Here we compare 9 films with (10-10) faces that contain palladium by their work function and density of states near the Fermi level. The values are not measured but calculated, with PBE in CP2K. The crystal structures had been relaxed beforehand with another method, PBEsol.

```
crystal,crystal structure,film,work function (eV),DOS within 0.2 eV of the Fermi level (states/eV per atom)
AuPd(10-10),R-3m,6.5 Å,5.213,0.97
Pd(10-10),hcp,11.8 Å,5.087,2.05
Pd3PtTe4(10-10),P-3m1,7.2 Å,4.648,0.48
Pd2Si(10-10),P-62m,16.8 Å,4.566,0.23
Pd2Ge(10-10),P-62m,17.4 Å,4.451,0.27
PdBi(10-10),NiAs type,7.4 Å,4.309,0.78
TiPdGe(10-10),P-62m,18.9 Å,4.294,0.51
LaInPd2(10-10),P6_3/mmc,8.0 Å,3.262,0.67
LaZnPd2(10-10),P6_3/mmc,7.6 Å,3.137,0.56
```

Ordering the crystals by work function does not bring any evident order to their density of states near the Fermi level. The largest work function in the table belongs to AuPd(10-10), at 5.213 eV, and the smallest to LaZnPd2(10-10), at 3.137 eV.